Calculated density of states near the Fermi level and surface energy of films that contain tellurium

Each row of the table below is one of 9 films that contain tellurium. The columns give the density of states near the Fermi level and surface energy, which we calculated with PBEsol in GPAW.

```
crystal          crystal structure    film  DOS within 0.2 eV of the Fermi level (states/eV per atom)  surface energy (J/m²)
LuTe(11-20)              NiAs type  10.0 Å                                                      0.639                    0.9
MgNiTe4(001)                P2_1/c  13.4 Å                                                      0.455                    0.3
CsTaTe3(10-10)            P6_3/mmc  13.8 Å                                                      0.382                    0.1
ZrWTe8(110)                   P422  13.7 Å                                                      0.355                    0.3
Mn3FeTe4(10-10)              P-3m1   3.5 Å                                                      0.799                    0.7
AgSbTe2(11-20)                R-3m   6.4 Å                                                      0.443                    0.5
Nb5Te4(001)                   I4/m   7.3 Å                                                      0.620                    1.3
ReTe2(110)                    Pa-3   4.6 Å                                                      0.809                    0.8
In3TeSeS(11-20)               P3m1   4.1 Å                                                      0.269                    0.3
```

Next we compared the density of states near the Fermi level with the surface energy. Crystals with a higher density of states near the Fermi level mostly had a higher surface energy as well, though not in every case. Not all crystals followed this. Compared with In3TeSeS(11-20), CsTaTe3(10-10) had a higher density of states near the Fermi level, 0.382 states/eV per atom against 0.269 states/eV per atom, and still a lower surface energy, 0.1 J/m² against 0.3 J/m². The density of states near the Fermi level was highest for ReTe2(110) at 0.809 states/eV per atom and lowest for In3TeSeS(11-20) at 0.269 states/eV per atom.